Below are mean nearest-neighbour distance and band gap of 9 crystals that contain sulfur. All values come from LDA calculations run in CP2K.

\begin{tabular}{lrrr}
\hline
crystal & structure & mean nearest-neighbour distance (Å) & band gap (eV) \\
\hline
CaSn3Se2S2 & P4/mmm & 2.8929 & 0.000 \\
HgS & P6\_3mc & 2.5243 & 0.000 \\
V2SiP2S2 & P-6m2 & 2.2965 & 0.000 \\
GaCuS2 & Pmn2\_1 & 2.3635 & 0.000 \\
CdSn2PbS4 & C2/m & 2.7595 & 0.246 \\
AgGaS2 & R3m & 2.4018 & 0.442 \\
CaMnS2 & R3m & 2.4215 & 0.717 \\
Hg4Pb4SeS7 & Cm & 2.5908 & 0.870 \\
Ga2TeS2 & I4\_1md & 2.3296 & 1.874 \\
\hline
\end{tabular}

In this set, the mean nearest-neighbour distance does not follow the band gap in any clear way. Whether every crystal here can actually be made is not settled by calculations of this kind. Some are known only on paper.